For 10 crystals that contain gold, the effective electron mass and mean nearest-neighbour distance were calculated with PBEsol, using Quantum ESPRESSO, and are listed in the table.

```
crystal             electron mass (mₑ)  mean nearest-neighbour distance (Å)
NaAuC2N2 (R-3)                    0.20                               1.5263
BaAu2O2 (I4_1/amd)                0.32                               2.1401
Au2GeS3 (Fdd2)                    0.36                               2.3078
Na6LiAuS4 (C2/m)                  0.42                               2.5335
CsRb5Au2Ge8 (Pmm2)                0.65                               2.8908
AgAuRe2O8 (I-4)                   0.78                               1.8630
K5AuI2O2 (Pbam)                   0.78                               2.6463
K6InAuS4 (R-3)                    1.52                               2.7868
Ti2AlAuO6 (Pmm2)                  2.97                               1.8145
Y2Ti4AgAuO12 (Pm)                 6.03                               1.9408
```

The effective electron mass is largest for Y2Ti4AgAuO12 and smallest for NaAuC2N2, with values of 6.03 mₑ and 0.20 mₑ. The effective electron mass does not follow the mean nearest-neighbour distance in any clear way across this set.